Below are the mean nearest-neighbour distance, lattice parameter c and band gap of 7 crystals of space group Cmcm that contain arsenic. All values were calculated with PBEsol in GPAW 26.7.0.

| crystal | mean nearest-neighbour distance (Å) | c (Å) | band gap (eV) |
|---|---|---|---|
| Li9Sb2As | 2.61 | 8.12 | 0.46 |
| NaAsF4 | 1.90 | 7.36 | 4.53 |
| V3AsP2 | 2.39 | 6.32 | 0.00 |
| Al3Sb2As | 2.69 | 6.21 | 0.00 |
| K2AuAs | 2.92 | 6.16 | 0.93 |
| K2AgAs | 2.95 | 5.96 | 1.15 |
| AlAs | 2.62 | 5.25 | 0.00 |

A larger mean nearest-neighbour distance tended to go with a smaller lattice parameter c. This did not hold for K2AuAs and AlAs. K2AuAs had a larger mean nearest-neighbour distance (2.92 Å, against 2.62 Å for AlAs), and yet its lattice parameter c was larger: 6.16 Å against 5.25 Å. The mean nearest-neighbour distance of Li9Sb2As (2.61 Å) was close to that of AlAs (2.62 Å), yet their lattice parameter c differed clearly, 8.12 Å against 5.25 Å.

Calculated with PBEsol, band gaps are usually somewhat smaller than in measurements.